We compute the volume per atom and band gap of 8 crystals that contain zinc with PBEsol, using VASP, and collect the results in the table below. We derive the mean atomic mass from each formula, independently of the calculations.

| crystal | structure | volume per atom (Å³) | band gap (eV) | mean atomic mass (u) |
|---|---|---|---|---|
| MgZnSiO4 | I2_12_12_1 | 11.33 | 3.385 | 26 |
| Zn13Co | C2/m | 13.70 | 0.000 | 65 |
| BaSrZnO3 | Imm2 | 16.20 | 0.959 | 56 |
| Zn3Al2S6 | R3 | 20.25 | 2.586 | 40 |
| Lu6ZnPbC2 | P4/mmm | 20.73 | 0.000 | 135 |
| SrZnSi | P6_3/mmc | 23.19 | 0.000 | 60 |
| ZnCd4Se5 | I-4m2 | 26.99 | 0.550 | 91 |
| Zn2HgTe2S | P3m1 | 27.09 | 0.000 | 103 |

The band gap and the mean atomic mass run in opposite directions: where the band gap is larger, the mean atomic mass is usually lower. Compared with SrZnSi, ZnCd4Se5 has a larger band gap (0.550 eV against 0.000 eV), yet a higher mean atomic mass (91 u against 60 u), contrary to the trend.